The following table gives the mean nearest-neighbour distance, band gap and density of 8 crystals that contain tungsten, as calculated in VASP with PBE+U. The mean atomic mass column follows from the chemical formula and does not depend on the calculations.

| crystal | structure | mean atomic mass (u) | mean nearest-neighbour distance (Å) | band gap (eV) | density (g/cm³) |
|---|---|---|---|---|---|
| Zn6WO8 | Fm-3m | 47 | 2.095 | 0.000 | 7.200 |
| TiWO4 | Cmmm | 49 | 2.004 | 0.000 | 7.258 |
| WO2 | P4_2/mnm | 72 | 1.984 | 0.000 | 10.570 |
| WO3 | P6/mmm | 58 | 1.918 | 0.516 | 6.255 |
| W2MoO9 | Cmmm | 51 | 1.914 | 0.375 | 5.488 |
| WSi3O8 | Cmmm | 33 | 1.824 | 0.000 | 6.127 |
| WO3 | Cmcm | 58 | 1.820 | 1.300 | 6.696 |
| WMoO6 | Amm2 | 47 | 1.797 | 1.459 | 5.398 |

The mean nearest-neighbour distance and the band gap mostly move in opposite directions. A crystal with a larger mean nearest-neighbour distance usually has a smaller band gap. Comparing WO3 (P6/mmm) with WSi3O8 shows an exception. The mean nearest-neighbour distance of WO3 (P6/mmm) is larger (1.918 Å against 1.824 Å), while its band gap is larger (0.516 eV against 0.000 eV). The largest mean nearest-neighbour distance in the table belongs to Zn6WO8 (2.095 Å), and the smallest belongs to WMoO6 (1.797 Å). Two crystals with nearly equal mean nearest-neighbour distance are WSi3O8 (1.824 Å) and WO3 (Cmcm) (1.820 Å). Their band gap still differs clearly: 0.000 eV for WSi3O8, 1.300 eV for WO3 (Cmcm).